Calculated density and volume per atom of crystals with the rock-salt structure

The table below lists the density and volume per atom of 8 crystals with the rock-salt structure, calculated with PBE in VASP 6.6.1. The mean atomic mass is obtained from the composition and does not depend on the calculations. The densities obtained here are likely slightly too low, since PBE usually gives volumes slightly larger than measured.

| crystal | density (g/cm³) | mean atomic mass (u) | volume per atom (Å³) |
|---|---|---|---|
| GaC | 6.38 | 41 | 10.64 |
| TaBi | 13.07 | 195 | 24.77 |
| BC | 3.27 | 11 | 5.80 |
| CeC | 7.18 | 76 | 17.60 |
| LaSe | 6.37 | 109 | 28.38 |
| AlC | 3.33 | 19 | 9.72 |
| YW | 9.21 | 136 | 24.59 |
| PbB | 9.98 | 109 | 18.14 |

- At the two ends of the range in volume per atom are BC, with 5.80 Å³, and LaSe, with 28.38 Å³.
- In general, the mean atomic mass is higher where the volume per atom is larger, with some exceptions.
- The tendency does not hold for LaSe and YW: with 28.38 Å³ the volume per atom of LaSe is larger than the 24.59 Å³ of YW, while the mean atomic mass of LaSe, 109 u, is lower than that of YW, 136 u.